We ran PBEsol calculations in VASP for 10 crystals of space group P-4m2 that contain sulfur. The table gives the resulting longitudinal speed of sound and lattice parameter a for each of them.

| crystal | longitudinal speed of sound (km/s) | a (Å) |
|---|---|---|
| Hg2SeS | 3.1 | 4.25 |
| Al2CS | 8.8 | 3.44 |
| Hg2TeS | 2.9 | 4.40 |
| Mg3HgS4 | 4.8 | 4.06 |
| Cd2TeS | 3.6 | 4.37 |
| Be2SeS | 6.9 | 3.53 |
| Al3CuP2S2 | 6.9 | 3.80 |
| Hf2SiGeS2 | 5.6 | 3.54 |
| CdZnS2 | 4.7 | 3.93 |
| BeCuS2 | 6.2 | 3.41 |

Sorting the table by longitudinal speed of sound shows that the lattice parameter a mostly goes the other way, so a higher longitudinal speed of sound tends to go with a smaller lattice parameter a. An exception to this trend shows up with Be2SeS and BeCuS2. Although Be2SeS has the higher longitudinal speed of sound of the two (6.9 km/s against 6.2 km/s), its lattice parameter a is larger, at 3.53 Å against 3.41 Å. The highest longitudinal speed of sound belongs to Al2CS and the lowest longitudinal speed of sound to Hg2TeS, with 8.8 km/s and 2.9 km/s respectively. For the 3 entries that contain mercury, the mean longitudinal speed of sound comes to 3.6 km/s, while the remaining crystals average 6.1 km/s.